**How crystals that contain tellurium differ in longitudinal speed of sound and density**

Calculations with r2SCAN+D3(BJ) in GPAW 26.7.0 give the longitudinal speed of sound and density of 15 crystals that contain tellurium, collected in the table below.

<table>
<tr><th>crystal</th><th>longitudinal speed of sound (km/s)</th><th>density (g/cm³)</th></tr>
<tr><td>HgTe (rock salt)</td><td>2.9</td><td>9.81</td></tr>
<tr><td>HfTe2 (Pa-3)</td><td>3.8</td><td>8.20</td></tr>
<tr><td>CuTe (rock salt)</td><td>3.9</td><td>7.98</td></tr>
<tr><td>ZnHg2Te2S (P3m1)</td><td>3.0</td><td>7.08</td></tr>
<tr><td>TiTe2 (Pa-3)</td><td>4.1</td><td>6.23</td></tr>
<tr><td>Na2Ag2TeSe (P4mm)</td><td>3.3</td><td>5.65</td></tr>
<tr><td>Zn4TeSe3 (Amm2)</td><td>4.3</td><td>5.52</td></tr>
<tr><td>Zn4TeSe2S (Pm)</td><td>4.5</td><td>5.29</td></tr>
<tr><td>SrTe (rock salt)</td><td>3.8</td><td>4.83</td></tr>
<tr><td>LiInTe2 (I-42d)</td><td>3.0</td><td>4.82</td></tr>
<tr><td>Zn4TeS3 (Amm2)</td><td>4.9</td><td>4.76</td></tr>
<tr><td>Zn4TeS3 (P3m1)</td><td>4.9</td><td>4.75</td></tr>
<tr><td>Li2Te (antifluorite)</td><td>4.0</td><td>3.48</td></tr>
<tr><td>Rb2Te (antifluorite)</td><td>2.5</td><td>3.25</td></tr>
<tr><td>KNaTe (P4/nmm)</td><td>3.3</td><td>3.10</td></tr>
</table>

No clear pattern links density and longitudinal speed of sound among these crystals.